What the table holds is the net spin moment per atom and density of states near the Fermi level of 11 crystals of space group P4/mmm that contain oxygen, and every value comes from an r2SCAN calculation run in GPAW 26.7.0.

```
crystal    net moment per atom (μB)  DOS within 0.2 eV of the Fermi level (states/eV per atom)
Y2TiAlO6                      0.078                                                       0.26
LaTiAl2O6                     0.100                                                       0.13
Ba2TiVO6                      0.100                                                       0.20
TaRuPb2O6                     0.101                                                       0.21
Ba2TaRuO6                     0.110                                                       0.20
Ba2HfRuO6                     0.219                                                       0.20
CrSO6                         0.262                                                       0.29
SrTiRu2O6                     0.399                                                       0.51
Sr2FeBiO6                     0.455                                                       0.10
NbFePb2O6                     0.485                                                       0.11
SrTiFe2O6                     0.884                                                       0.38
```

- If we look down the net spin moment per atom column, SrTiFe2O6 has the largest net spin moment per atom, 0.884 μB, while Y2TiAlO6 has the smallest net spin moment per atom, 0.078 μB.
- As for density of states near the Fermi level and net spin moment per atom, I can't see a clear link between them in these numbers.
- On average, the 3 crystals that contain iron come to a net spin moment per atom of 0.608 μB, while the remaining crystals average 0.171 μB.